# Crystals of two elements: calculated volume per atom, maximum zone-centre phonon frequency without LO shift, minimum optical phonon frequency and density

The table below lists the volume per atom, maximum zone-centre phonon frequency without LO shift, minimum optical phonon frequency and density of 10 crystals of two elements, calculated with PET-OMAD-S in UPET.

| crystal | structure | volume per atom (Å³) | max. phonon at Γ, no LO shift (cm⁻¹) | min. optical phonon at Γ (cm⁻¹) | density (g/cm³) |
|---|---|---|---|---|---|
| Al2Ru | antifluorite | 16.256 | 324.93 | 277.0 | 5.279 |
| CuW | P4/mmm | 13.615 | 232.82 | 147.5 | 15.086 |
| SrP | P-62m | 27.453 | 417.97 | 97.8 | 3.587 |
| YIn3 | Cu3Au type | 23.752 | 163.48 | 94.0 | 7.574 |
| TiS2 | P4_2/mnm | 18.899 | 397.68 | 54.1 | 3.280 |
| Ag2Bi | R-3m | 21.459 | 152.51 | 50.9 | 10.955 |
| WS2 | P4_2/mnm | 18.034 | 499.15 | 46.7 | 7.611 |
| BaMg2 | P6_3/mmc | 32.436 | 213.08 | 42.9 | 3.173 |
| SnO2 | R32 | 25.813 | 841.44 | -33.6 | 3.232 |
| VRe4 | Fmmm | 14.315 | 270.09 | -86.0 | 18.462 |

Sorting the table by volume per atom shows the density mostly decreasing as the volume per atom increases. The trend has exceptions. Ag2Bi has a larger volume per atom than Al2Ru (21.459 Å³ against 16.256 Å³), yet its density, 10.955 g/cm³, is higher than that of Al2Ru, 5.279 g/cm³. Although Ag2Bi has the larger volume per atom, it is the denser of the two because its atoms are heavier on average, at 141.6 u against 51.7 u for Al2Ru. The largest volume per atom in the table, 32.436 Å³, is found for BaMg2. At the other end, CuW has the smallest volume per atom, 13.615 Å³. In the phonon table, any negative frequency should be taken as an imaginary one. A structure with imaginary frequencies is not stable in the form that was computed.